For 6 point defects in crystals that contain oxygen we list here the maximum shift of a host atom and gap between filled and empty levels, which were obtained from calculations with PBEsol, carried out in Quantum ESPRESSO 7.5.

| crystal | crystal structure | defect | max. shift of a host atom (Å) | gap between filled and empty levels (eV) |
|---|---|---|---|---|
| HfO2 | Pca2_1 | H interstitial, cell of 25 atoms | 0.1 | 0.000 |
| ScInCu2O4 | P-3m1 | In-on-Sc antisite, cell of 32 atoms | 0.1 | 0.768 |
| SrTiO3 | R3m | O vacancy, cell of 34 atoms | 0.3 | 0.000 |
| LaNbO4 | C2/c | Nb interstitial, cell of 25 atoms | 0.3 | 0.097 |
| InGaZnO4 | R3m | N interstitial, cell of 29 atoms | 0.7 | 0.000 |
| MgZn2O3 | Immm | Mg-on-Zn antisite, cell of 30 atoms | 0.0 | 1.913 |

The maximum shift of a host atom broadly moves against the gap between filled and empty levels, so that crystals whose gap between filled and empty levels is larger tend to have a maximum shift of a host atom that is smaller. The tendency does not hold everywhere. Compared with the H interstitial in HfO2, the Nb interstitial in LaNbO4 has the larger gap between filled and empty levels (0.097 eV against 0.000 eV) but a maximum shift of a host atom that is larger, 0.3 Å against 0.1 Å.